Calculated change in volume per atom and substitution energy for point defects in crystals that contain silicon

Below are the change in volume per atom and substitution energy of 17 point defects in crystals that contain silicon. We calculated them with HSE06, using the unnamed plane-wave code.

```
crystal     crystal structure                      defect  change in volume (%)  substitution energy (eV)
HfSi2                    Cmcm  Nb-doped, cell of 30 atoms                  −1.0                      0.58
Y5Si3                P6_3/mcm  Al-doped, cell of 32 atoms                   1.0                      1.19
ZrSiO4                 I4_1/a  As-doped, cell of 24 atoms                   7.7                      9.32
WSi2                   I4/mmm  Mg-doped, cell of 48 atoms                   0.8                      3.65
Pt2Si3               P6_3/mmc  As-doped, cell of 40 atoms                   0.6                      0.57
Hf3Si2                 P4/mbm  Ge-doped, cell of 30 atoms                   0.4                      0.22
NiSi2                fluorite  Mn-doped, cell of 24 atoms                   0.0                     −0.45
Nb5Si3               P6_3/mcm  Ge-doped, cell of 32 atoms                   0.4                      0.25
Nb3Si                   Pm-3n  Ge-doped, cell of 32 atoms                   0.4                      0.20
SiO2                   P3_221  Pd-doped, cell of 54 atoms                   1.1                     11.93
MgCu2SiSe4             Pmn2_1  Cl-doped, cell of 32 atoms                   1.2                      0.82
PtSi                     Pnma  Sn-doped, cell of 32 atoms                   3.0                      4.61
CdSiP2                  I-42d  Ge-doped, cell of 40 atoms                   0.2                      2.07
SiC                      P3m1   O-doped, cell of 70 atoms                   0.1                      0.42
Mn5Si3               P6_3/mcm  Fe-doped, cell of 32 atoms                  −0.1                     −0.58
Si3N4                    P31c  Pd-doped, cell of 28 atoms                   2.6                      8.50
Pd2Si                   P-62m  Pt-doped, cell of 27 atoms                   0.2                     −0.14
```

On the whole, a crystal with a larger change in volume per atom also has a higher substitution energy. This is a tendency, not a law. Ge-doped Nb3Si is an exception. Its change in volume per atom is larger than that of Nb-doped HfSi2 (0.4 % against −1.0 %). Yet its substitution energy is lower: 0.20 eV against 0.58 eV. Likewise, compare As-doped Pt2Si3 with Ge-doped CdSiP2. With 0.6 %, As-doped Pt2Si3 has the larger change in volume per atom, while Ge-doped CdSiP2 has 0.2 %. Still, the substitution energy of As-doped Pt2Si3 is lower: 0.57 eV, whereas Ge-doped CdSiP2 has 2.07 eV. The change in volume per atom ranges from −1.0 % for Nb-doped HfSi2 to 7.7 % for As-doped ZrSiO4.